Calculations with PBE+D3 in CP2K 2026.2 gave the band gap and effective hole mass of 16 crystals that contain chlorine, which are collected in this table. The mean atomic mass was taken from the formula and was not calculated.

```
crystal        structure  band gap (eV)  hole mass (mₑ)  mean atomic mass (u)
Cs2BaPbCl6        P4/mmm          2.721             0.3                  82.3
Cs2GeSnBrCl5        Pmmm          0.645             0.1                  71.4
Cs2GeSnBr3Cl3       Pmmm          0.443             0.1                  80.3
Li2AuCl3           P-3m1          1.354             1.3                  52.9
SnPbCl6               R3          2.321             2.3                  67.3
Cs2Pb2I3Br2Cl       Fmmm          1.302             0.1                 125.6
Cs2Pb2IBr2Cl3       Fmmm          1.588             0.2                 107.3
Cd3Bi2S2Cl8         C2/m          2.582             1.8                  73.5
Zn3Bi2S2Cl8         C2/m          2.543             1.6                  64.1
Cs2GeSnBr4Cl2       Pmmm          0.377             0.1                  84.8
MgCl2             rutile          4.155             1.5                  31.7
Li2CdCl4          spinel          3.670             1.5                  38.3
MgZnCl4             Cmmm          3.166             1.5                  38.6
BiSCl               Pnma          1.706             0.7                  92.2
CaMgCl4             C2/m          4.639             1.1                  34.4
AlCl3               C2/m          5.030             1.6                  33.3
```

The 6 crystals that contain caesium had a mean effective hole mass of 0.1 mₑ, the others one of 1.5 mₑ. The effective hole mass tended to follow the band gap. Crystals whose band gap was larger generally showed a larger effective hole mass. One counterexample was CaMgCl4, whose band gap of 4.639 eV was larger than that of SnPbCl6, at 2.321 eV. Its effective hole mass, 1.1 mₑ, was nevertheless smaller than the 2.3 mₑ found for SnPbCl6. Band gaps calculated with PBE+D3 are usually smaller than measured ones.